### Computed band gap and volume per atom for crystals of three elements

Listed below are the band gap and volume per atom of 8 crystals of three elements. All values are calculated, with r2SCAN as the method and the unnamed code as the program.

| crystal | structure | band gap (eV) | volume per atom (Å³) |
|---|---|---|---|
| Cd3HgTe4 | I-42m | 0.7 | 35.3 |
| CrAuI2 | R-3m | 0.0 | 27.4 |
| Ga2PN | I-42d | 1.8 | 15.3 |
| Ga3AlAs4 | P-43m | 1.3 | 22.8 |
| Mg2SO | P-4m2 | 2.2 | 16.5 |
| LaRu2P2 | I4/mmm | 0.0 | 17.7 |
| Al3SbP2 | I-4m2 | 1.3 | 23.2 |
| KMgF3 | cubic perovskite | 8.2 | 12.6 |

At the upper end of the range, Cd3HgTe4 reaches a volume per atom of 35.3 Å³. At the lower end stands KMgF3, with 12.6 Å³. On the whole, volume per atom and band gap move in opposite directions across the table, although individual crystals depart from this. Al3SbP2 and LaRu2P2 form an exception: the larger volume per atom belongs to Al3SbP2 (23.2 Å³, compared with 17.7 Å³), whereas its band gap (1.3 eV) is larger than that of LaRu2P2 (0.0 eV).